We begin with a table of 6 crystals of space group P-43m. It shows the formation energy, band gap, Poisson's ratio and volume per atom of each crystal, calculated in the unnamed plane-wave code with HSE06.

\begin{tabular}{lrrrr}
\hline
crystal & formation energy (eV/atom) & band gap (eV) & Poisson's ratio & volume per atom (Å³) \\
\hline
BeCu3Te4 & -0.15 & 0.00 & 0.404 & 24.38 \\
BeCu3S4 & -0.35 & 0.00 & 0.332 & 16.64 \\
In3BN4 & 0.09 & 0.81 & 0.291 & 12.37 \\
Ti4Ni3PtGe4 & -0.82 & 0.50 & 0.278 & 15.39 \\
Zr3TiNi4Ge4 & -0.86 & 0.82 & 0.253 & 16.16 \\
MgBe7C4 & -0.07 & 1.72 & 0.181 & 7.47 \\
\hline
\end{tabular}

When we compare band gap and Poisson's ratio, we find that they tend to move in opposite directions: a larger band gap mostly goes with a lower Poisson's ratio. Not every crystal fits this picture. For In3BN4 the band gap is 0.81 eV, which is larger than the 0.50 eV of Ti4Ni3PtGe4, but for Ti4Ni3PtGe4 the Poisson's ratio is 0.278, and that of In3BN4, 0.291, is higher.